Calculated net spin moments per atom for crystals that contain titanium

For 7 crystals that contain titanium, net spin moments per atom were calculated with PBE in VASP 6.6.1. The table sums up what came out. Unlike the other columns, mean atomic mass follows from the chemical formula alone.

| crystal | mean atomic mass (u) | net moment per atom (μB) |
|---|---|---|
| TiNi2Rh (P6_3/mmc) | 67.0 | 0.000 |
| SrCaTiRuO6 (Pmmm) | 37.3 | 0.018 |
| La3Ti2AlO9 (P-3m1) | 45.6 | 0.061 |
| TiRu2BiO6 (R3) | 55.5 | 0.100 |
| LaY2TiO6 (P3m1) | 46.1 | 0.100 |
| Ti4CrN5 (R-3m) | 31.3 | 0.208 |
| TiF2 (fluorite) | 28.6 | 0.667 |

- Sorting by net spin moment per atom mostly sorts by mean atomic mass in reverse: crystals with a larger net spin moment per atom generally show a lower mean atomic mass.
- TiRu2BiO6 goes against this: its net spin moment per atom is larger than that of SrCaTiRuO6 (0.100 μB against 0.018 μB), yet its mean atomic mass is higher (55.5 u against 37.3 u).
- The net spin moment per atom is largest for TiF2, at 0.667 μB, and smallest for TiNi2Rh, at 0.000 μB.